**Computed distance to the site's neighbours and density of states near the Fermi level of point defects in crystals that contain chlorine**

Below are 8 point defects in crystals that contain chlorine with their distance to the site's neighbours and density of states near the Fermi level. All values are calculated: PBEsol, run in VASP.

| crystal | crystal structure | defect | mean distance to neighbours (Å) | DOS within 0.4 eV of the Fermi level (states/eV per atom) |
|---|---|---|---|---|
| YCl | – | 12.5% S, sheet | 2.589 | 1.11 |
| VClO | – | 25% S, sheet | 2.201 | 0.67 |
| RbKWCl6 | F-43m | Bi-doped, cell of 36 atoms | 2.682 | 0.65 |
| LiGaPdCl6 | P-31c | Ge-doped, cell of 36 atoms | 2.394 | 0.46 |
| ZrCl | – | 5.56% S, sheet | 2.517 | 0.19 |
| SnPbPCl | R3m | S-doped, cell of 28 atoms | 2.910 | 0.15 |
| Y2PCl3 | P4/mmm | S-doped, cell of 24 atoms | 2.769 | 0.13 |
| Ca2SnPCl3 | P4/mmm | Si-doped, cell of 28 atoms | 2.837 | 0.10 |

Where the density of states near the Fermi level is higher, the distance to the site's neighbours is mostly smaller. One exception: YCl with 12.5% S has a higher density of states near the Fermi level than Ge-doped LiGaPdCl6, 1.11 states/eV per atom against 0.46 states/eV per atom, but its distance to the site's neighbours is larger, 2.589 Å against 2.394 Å. S-doped SnPbPCl has the largest distance to the site's neighbours in the table, 2.910 Å. VClO with 25% S has the smallest, 2.201 Å.